## Calculated surface energy and work function of films with (001) faces

This table gives the surface energy and work function of 11 films with (001) faces. All values were calculated with PBEsol using VASP.

```
crystal,crystal structure,film,surface energy (J/m²),work function (eV)
K(001),bcc,5.2 Å,0.131,2.22
Hg(001),I4/mmm,13.3 Å,0.367,4.52
SnAs(001),rock salt,14.3 Å,0.426,4.33
NbS2(001),I4_1/amd,4.8 Å,0.632,4.94
Mn2CoO3(001),Immm,17.8 Å,1.460,3.82
NiH(001),rock salt,11.0 Å,1.566,4.93
CoGe(001),P2_13,9.1 Å,1.593,4.56
HfN(001),rock salt,11.3 Å,1.727,2.34
ZrSi2(001),Fddd,4.5 Å,1.839,3.69
Ta(001),bcc,13.1 Å,2.743,3.92
WSi2(001),I4/mmm,7.8 Å,2.753,4.57
```

The smallest work function in this set is that of K(001) (2.22 eV), and the largest is that of NbS2(001) (4.94 eV). The surface energies show no clear dependence on the work functions in this table. A similar work function does not imply a similar surface energy, as CoGe(001) and WSi2(001) show: their work functions are 4.56 eV and 4.57 eV, their surface energies 1.593 J/m² and 2.753 J/m².